Listed below are the distance to the site's neighbours and change in volume per atom of 13 point defects in crystals that contain silicon, as obtained from calculations at the PBEsol level with VASP.

```
crystal   crystal structure                                           defect  mean distance to neighbours (Å)  change in volume (%)
HfSi2N4                Imma                                         12.5% Sb                            2.102                   6.8
Si5GeN8                 I-4                       Ce-doped, cell of 28 atoms                            2.195                   6.0
SiSn                   Pmma                                         12.5% Sb                            2.740                   4.4
TiSi                   Pnma                                           25% Hf                            2.681                   4.1
SiGeN2O                P2_1                                            25% F                            2.069                   4.1
Si3Ge4Sn               Amm2  25% Sb, +2.4% biaxial strain in the (001) plane                            2.681                   4.0
Si3C                   R-3m                                          16.7% P                            2.046                   2.8
SnSiO4                   Pc                                          12.5% N                            1.745                   2.0
Si5Ge                  C2/m                       Sb-doped, cell of 24 atoms                            2.578                   1.5
Si3Pb                   R3m                                         4.76% As                            2.614                   0.6
TiSiN2O                  Cm                                          16.7% F                            1.925                   0.0
Mn2SiS4                Pnma                       Ga-doped, cell of 28 atoms                            2.272                  -0.9
Si3Sn                  P2/m                                          16.7% P                            2.466                  -1.6
```

Taken across the table, change in volume per atom and distance to the site's neighbours vary without any evident pattern between them. The distance to the site's neighbours ranges from 1.745 Å for SnSiO4 with 12.5% N to 2.740 Å for SiSn with 12.5% Sb. Of the crystals in the table, 3 contain oxygen. Their distance to the site's neighbours averages 1.913 Å, against 2.438 Å for the others.